Calculations with SevenNet 0.13.0 at the SevenNet-l3i5 level furnish the outward shift of the neighbours, defect formation energy and maximum shift of a host atom of the 16 boron vacancies collected in the following table.

| crystal | crystal structure | defect | mean outward shift of neighbours (Å) | defect formation energy (eV) | max. shift of a host atom (Å) |
|---|---|---|---|---|---|
| AlBN2 | Cm | B vacancy (site 2 of 2), −0.5% biaxial strain in the (001) plane, cell of 31 atoms | 0.300 | 6.654 | 0.38 |
| GaBP2 | R3m | B vacancy, cell of 27 atoms | −0.280 | −0.836 | 1.73 |
| MoB2 | R-3m | B vacancy (site 1 of 2), cell of 23 atoms | 0.062 | 1.238 | 0.08 |
| Al3GaB2N6 | Cm | B vacancy (site 2 of 2), cell of 35 atoms | 0.336 | 5.655 | 0.45 |
| B6P | R-3m | B vacancy (next to 6 B), cell of 27 atoms | 0.032 | 2.570 | 0.16 |
| Ni2B | I4/mcm | B vacancy, cell of 23 atoms | 0.002 | 1.059 | 0.05 |
| BP | wurtzite | B vacancy, cell of 35 atoms | 0.021 | 1.649 | 0.04 |
| AlB5Sb6 | P3m1 | B vacancy (site 5 of 5), cell of 47 atoms | −0.036 | 0.583 | 0.05 |
| HfB2 | P6/mmm | B vacancy, cell of 23 atoms | 0.079 | 2.034 | 0.08 |
| B6PN5 | R3 | B vacancy (site 4 of 4), cell of 47 atoms | 0.253 | 3.314 | 0.28 |
| NaMgBO3 | C2/c | B vacancy, cell of 35 atoms | 0.031 | 10.085 | 0.69 |
| B2AsP | P-4m2 | B vacancy, cell of 31 atoms | −0.045 | 1.538 | 0.09 |
| B4C | R-3m | B vacancy (next to 5 B and 1 C), cell of 59 atoms | 0.018 | 2.932 | 0.17 |
| CeB6 | Pm-3m | B vacancy, cell of 27 atoms | −0.013 | 1.660 | 0.04 |
| La4B2N5 | C2/m | B vacancy, cell of 32 atoms | 0.298 | 2.609 | 0.43 |
| Zr2HfMoB8 | Pmmm | B vacancy (site 1 of 2), cell of 23 atoms | 0.070 | 1.519 | 0.08 |

In most cases, the crystal with the larger outward shift of the neighbours of a given pair is also the one with the higher defect formation energy. The tendency does not hold for the B vacancy in La4B2N5 and the B vacancy in NaMgBO3. Although the outward shift of the neighbours of the B vacancy in La4B2N5 is larger (0.298 Å as against 0.031 Å), its defect formation energy of 2.609 eV is lower than the 10.085 eV of the B vacancy in NaMgBO3. Averaged over the 4 crystals that contain nitrogen, the defect formation energy is 4.558 eV, compared with 2.169 eV for the others. The defect formation energy ranges from −0.836 eV for the B vacancy in GaBP2 to 10.085 eV for the B vacancy in NaMgBO3. The defect energies apply to neutral defects, atoms being exchanged with the pure elements.